Below are the density, mean nearest-neighbour distance and formation energy of 17 crystals of space group Pa-3. The values are results of SevenNet-l3i5 calculations carried out with SevenNet 0.13.0. Values of the mean atomic mass follow from the composition and were not obtained from the calculations.

```
crystal  density (g/cm³)  mean nearest-neighbour distance (Å)  formation energy (eV/atom)  mean atomic mass (u)
PtBi2               12.8                               2.8196                      −0.246                204.35
PtSb2               10.4                               2.7169                      −0.487                146.20
RuTe2                8.8                               2.6757                      −0.349                118.76
PtAs2               10.3                               2.4776                      −0.531                114.97
PdSe2                7.1                               2.4998                      −0.249                 88.12
RuSe2                7.9                               2.4988                      −0.418                 86.34
PtP2                 9.0                               2.2675                      −0.714                 85.68
TaO2                10.8                               2.0776                      −2.355                 70.98
NiAs2                7.1                               2.4022                      −0.265                 69.51
RuS2                 6.1                               2.2608                      −0.544                 55.06
MoP2                 5.0                               2.3406                      −0.198                 52.63
SnTe2O6              4.8                               1.9189                      −1.209                 52.21
CuS2                 4.3                               2.1753                      −0.109                 42.56
SnSe2O6              4.1                               1.7735                      −1.040                 41.41
MnS2                 4.7                               2.2933                      −0.458                 39.69
SnS2O6               3.3                               1.6134                      −1.232                 30.98
MgF2                 3.3                               2.0462                      −3.506                 20.77
```

The highest formation energy in the table is that of CuS2, −0.109 eV/atom, and the lowest is that of MgF2, −3.506 eV/atom. For most crystals in the table, a higher formation energy corresponds to a larger mean nearest-neighbour distance. One exception is CuS2. Its formation energy is higher than that of PtSb2 (−0.109 eV/atom against −0.487 eV/atom), but its mean nearest-neighbour distance, 2.1753 Å, is smaller than that of PtSb2, 2.7169 Å. MoP2 and RuTe2 also deviate from the trend: MoP2 has the higher formation energy (−0.198 eV/atom against −0.349 eV/atom), but its mean nearest-neighbour distance is smaller (2.3406 Å against 2.6757 Å). The mean formation energy is −1.459 eV/atom for the 4 crystals that contain oxygen and −0.621 eV/atom for all other crystals in the table. For RuS2 −0.544 eV/atom, RuSe2 −0.418 eV/atom, RuTe2 −0.349 eV/atom, where only one element changes down its group, the formation energy becomes larger at every step.